Results for crystals of space group P3m1: minimum direct gaps

This section reports minimum direct gaps of 16 crystals of space group P3m1, computed with G0W0@PBE in VASP. All calculations used geometries relaxed beforehand with PBEsol. Mean atomic masses in the table are derived from the formulae, not from the calculations.

| crystal | mean atomic mass (u) | minimum direct gap (eV) |
|---|---|---|
| AlB5N6 | 13.8 | 6.27 |
| ScB2N3 | 18.1 | 2.34 |
| GeC5 | 22.1 | 3.64 |
| Al2BP3 | 26.3 | 2.10 |
| YAl2GaN4 | 33.6 | 3.30 |
| YScO3 | 36.4 | 6.02 |
| Mg2SeS | 39.9 | 4.43 |
| MgSiSbN | 47.0 | 0.80 |
| Al2GaAs2P | 50.8 | 2.32 |
| Ga3AlAs4 | 67.0 | 1.34 |
| ZnCdSeS | 72.2 | 1.53 |
| Zn3TeSeS | 72.5 | 1.24 |
| AlGaInAs3 | 72.7 | 0.90 |
| Cd2SeS | 84.0 | 1.53 |
| MgZnTe2 | 86.2 | 2.33 |
| HgPbSe2 | 141.4 | 0.95 |

At the upper end of the minimum direct gap range is AlB5N6 with 6.27 eV. At the lower end is MgSiSbN with 0.80 eV. In general, the minimum direct gap is smaller where the mean atomic mass is higher. The relation is a tendency, not a rule. A counterexample is MgZnTe2 against MgSiSbN: its mean atomic mass is higher (86.2 u against 47.0 u), but its minimum direct gap of 2.33 eV is larger than the 0.80 eV of MgSiSbN.